**Calculated maximum zone-centre phonon frequency without LO shift, density, bulk modulus and longitudinal speed of sound of crystals that contain platinum**

Calculated values of maximum zone-centre phonon frequency without LO shift, density, bulk modulus and longitudinal speed of sound follow for 19 crystals that contain platinum. Method: EAM. Program: LAMMPS 22 Jul 2025. Calculations of this kind do not show whether all of these crystals can be made. Some exist only on paper.

| crystal | max. phonon at Γ, no LO shift (cm⁻¹) | density (g/cm³) | bulk modulus (GPa) | longitudinal speed of sound (km/s) |
|---|---|---|---|---|
| AlPt4 (I4/m) | 274 | 17.868 | 253 | 4.3 |
| Ni3PdPt4 (P4mm) | 246 | 16.608 | 222 | 4.3 |
| FeCoPt2 (I-4m2) | 230 | 16.340 | 230 | 4.3 |
| Fe2Ni3Pt3 (P4mm) | 285 | 14.847 | 187 | 4.2 |
| Ni2PdPt (I-4m2) | 243 | 13.605 | 203 | 4.5 |
| CoCuPdPt (Pmmm) | 253 | 13.592 | 199 | 4.5 |
| CoNiPdPt (Pmmm) | 258 | 13.526 | 210 | 4.6 |
| Fe2CoNi3Pt2 (Pmmm) | 279 | 13.119 | 188 | 4.5 |
| NiCu7Ag2Pt2 (Pmmm) | 249 | 11.864 | 107 | 3.6 |
| Fe3NiPdPt (Amm2) | 260 | 11.783 | 158 | 4.4 |
| FeNi6Pt (Fm-3m) | 313 | 11.309 | 195 | 5.1 |
| FeNi6Pt (Cmcm) | 311 | 11.252 | 190 | 5.0 |
| TiPtMo2 (P4_2/mmc) | 464 | 11.029 | 210 | 5.3 |
| Fe2Ni5Pt (Pmm2) | 303 | 11.025 | 175 | 4.9 |
| TiCu4Pt (F-43m) | 408 | 10.789 | 166 | 4.9 |
| Fe6CoPt (Amm2) | 326 | 10.636 | 210 | 5.5 |
| Fe3Ni7PdPt (Pmmm) | 303 | 10.445 | 162 | 4.7 |
| Co9Ni2Pt (P4/mmm) | 309 | 10.291 | 180 | 5.0 |
| Fe3Co3Ni5Pt (Pm) | 305 | 10.213 | 170 | 4.9 |

At the top of the range in maximum zone-centre phonon frequency without LO shift stands TiPtMo2, with 464 cm⁻¹. At the bottom stands FeCoPt2, with 230 cm⁻¹. A higher maximum zone-centre phonon frequency without LO shift tends to go with a higher longitudinal speed of sound, though not in every case. One exception: Fe2Ni3Pt3 has a higher maximum zone-centre phonon frequency without LO shift than Ni2PdPt, 285 cm⁻¹ against 243 cm⁻¹, but a lower longitudinal speed of sound, 4.2 km/s against 4.5 km/s.